## Maximum shift of a host atom and outward shift of the neighbours of point defects in crystals that contain antimony

Listed are 19 point defects in crystals that contain antimony. For each, maximum shift of a host atom and outward shift of the neighbours were calculated with PBE, using VASP 6.6.1.

| crystal | crystal structure | defect | max. shift of a host atom (Å) | mean outward shift of neighbours (Å) |
|---|---|---|---|---|
| Sb2AsNF | C2/m | Sb vacancy (next to 3 N), cell of 29 atoms | 1.812 | 0.617 |
| Ga2SbP | R3m | Sb vacancy (site 1 of 2), cell of 31 atoms | 0.996 | -0.280 |
| Al3In3Sb4P2 | P3m1 | In vacancy (next to 3 P and 1 Sb), cell of 35 atoms | 0.383 | -0.169 |
| Ga2SbAs | Pmm2 | Ga vacancy (next to 1 As and 3 Sb), cell of 23 atoms | 0.368 | -0.320 |
| Ti2Pb4Sb2O13 | Imm2 | O vacancy (site 5 of 7), cell of 41 atoms | 0.362 | -0.012 |
| Al4InSb5 | R3m | Al vacancy (site 1 of 4), cell of 29 atoms | 0.256 | -0.237 |
| Al3InSb4 | P-43m | Al-on-Sb antisite, cell of 32 atoms | 0.246 | -0.124 |
| B4SbP3 | P-43m | P vacancy, cell of 31 atoms | 0.237 | 0.174 |
| LiMgSb | half-Heusler | Mg-on-Li antisite, cell of 48 atoms | 0.235 | 0.155 |
| Ga3InSb4 | P-43m | Ga-on-Sb antisite, cell of 32 atoms | 0.212 | -0.176 |
| AlGaIn4Sb6 | Pm | Sb-on-In antisite (site 4 of 4), cell of 24 atoms | 0.172 | 0.096 |
| Al3In2Sb5 | R3m | In-on-Al antisite (site 1 of 3), cell of 30 atoms | 0.144 | 0.126 |
| MgAgSb | P4/nmm | Ag vacancy, cell of 23 atoms | 0.142 | 0.006 |
| BiSb3Te4Se2 | – | Sb-on-Se antisite (site 2 of 2), sheet, cell of 20 atoms | 0.134 | -0.017 |
| AlGa5Sb3P3 | P3m1 | Ga vacancy (site 4 of 5), cell of 35 atoms | 0.133 | 0.054 |
| ZrTiAl2Sb2 | F222 | Ti vacancy, cell of 35 atoms | 0.111 | 0.005 |
| Ga3Sb2As | P3m1 | Ga-on-As antisite, cell of 24 atoms | 0.066 | -0.047 |
| LiPd2Sb | Heusler | Li-on-Pd antisite, cell of 32 atoms | 0.033 | 0.030 |
| AlGa4Sb5 | R3m | Al-on-Ga antisite (site 4 of 4), cell of 30 atoms | 0.006 | 0.004 |

No clear dependence of outward shift of the neighbours on maximum shift of a host atom is apparent in these data.